Calculated effective hole mass, minimum optical phonon frequency and shear modulus for crystals that contain germanium

We calculated effective hole mass, minimum optical phonon frequency and shear modulus for 9 crystals that contain germanium. The method was r2SCAN, and the program was VASP.

\begin{tabular}{lrrr}
\hline
crystal & hole mass (mₑ) & min. optical phonon at Γ (cm⁻¹) & shear modulus (GPa) \\
\hline
SiGeO4 (Cmmm) & 1.27 & 196 & 183 \\
GeC (P3m1) & 0.44 & 105 & 162 \\
Si2GeSnO8 (Cmmm) & 1.35 & 171 & 159 \\
GeO2 (rutile) & 1.30 & 166 & 151 \\
ZrGeO4 (Cmmm) & 1.70 & 130 & 113 \\
HfPtGe (half-Heusler) & 0.31 & 172 & 69 \\
SiGe (wurtzite) & 0.19 & 79 & 64 \\
CsGeBr3 (cubic perovskite) & 0.07 & -105 & 15 \\
CsGeI3 (cubic perovskite) & 0.05 & -93 & 13 \\
\hline
\end{tabular}

Sorting by the shear modulus roughly sorts the crystals by the minimum optical phonon frequency as well, in the same direction. The tendency does not hold for GeC and HfPtGe. GeC has a higher shear modulus (162 GPa vs. 69 GPa). Its minimum optical phonon frequency is nonetheless lower (105 cm⁻¹ vs. 172 cm⁻¹). Of all entries, SiGeO4 has the highest shear modulus (183 GPa). CsGeI3 has the lowest (13 GPa). For the 4 crystals that contain oxygen, the mean shear modulus is 152 GPa. For the rest it is 65 GPa. Some entries in the phonon table are negative. These are imaginary frequencies, listed with a minus sign. They show that the structure is unstable as given.